The table below gives the elastic constant C13, elastic constant C33, transverse speed of sound and Poisson's ratio of 9 crystals that contain zirconium, calculated with PET-MAD-S 1.6 in UPET.

| crystal | structure | C13 (GPa) | C33 (GPa) | transverse speed of sound (km/s) | Poisson's ratio |
|---|---|---|---|---|---|
| ZrHfCN | P3m1 | 96.8 | 501 | 3.759 | 0.24 |
| ZrTiC2 | I4_1/amd | 97.8 | 471 | 5.314 | 0.20 |
| ZrHfNbN3 | I4mm | 90.7 | 439 | 3.454 | 0.28 |
| ZrHfTi2N4 | R-3m | 158.9 | 385 | 4.199 | 0.24 |
| Zr2Nb2CN | P4mm | 106.1 | 274 | 3.417 | 0.28 |
| ZrHf2PC | R3m | 70.9 | 269 | 2.962 | 0.24 |
| ZrSiC2 | P-4m2 | 140.9 | 251 | 3.620 | 0.34 |
| MgZr2Ti | P4/mmm | 56.8 | 103 | 2.266 | 0.34 |
| CsRbZrF6 | P3m1 | 17.6 | 41 | 1.780 | 0.29 |

As a rule, though not without exceptions, the crystals with a higher transverse speed of sound are also those with a higher elastic constant C13. One departure from the trend involves ZrHfCN and Zr2Nb2CN. The transverse speed of sound is 3.759 km/s for ZrHfCN and 3.417 km/s for Zr2Nb2CN, whereas the elastic constant C13 is 96.8 GPa and 106.1 GPa respectively, so the elastic constant C13 of ZrHfCN is lower despite its higher transverse speed of sound. The 4 crystals that contain nitrogen have a mean elastic constant C13 of 113.1 GPa, against 76.8 GPa for the rest.